Summary of maximum zone-centre phonon frequency without LO shift and density for crystals of two elements

Below are the maximum zone-centre phonon frequency without LO shift and density of 8 crystals of two elements, as calculated using SCAN in VASP 6.6.1.

```
crystal     structure  max. phonon at Γ, no LO shift (cm⁻¹)  density (g/cm³)
SrO         rock salt                                 220.6              5.0
BeTe      zinc blende                                 468.4              5.1
YN          rock salt                                 177.7              5.8
TaNb           P4/mmm                                 172.8             12.5
AlP       zinc blende                                 440.0              2.4
HfTa           P4/mmm                                  94.5             15.4
GaP       zinc blende                                 359.9              4.1
Mg2Sn    antifluorite                                 221.2              3.6
```

For density, the extremes are HfTa at 15.4 g/cm³ and AlP at 2.4 g/cm³, the former being the highest and the latter the lowest in the table. A higher maximum zone-centre phonon frequency without LO shift tends to go with a lower density, although not in every case. BeTe and Mg2Sn are an exception: the maximum zone-centre phonon frequency without LO shift of BeTe is higher (468.4 cm⁻¹ against 221.2 cm⁻¹), but its density of 5.1 g/cm³ is higher than that of Mg2Sn (3.6 g/cm³).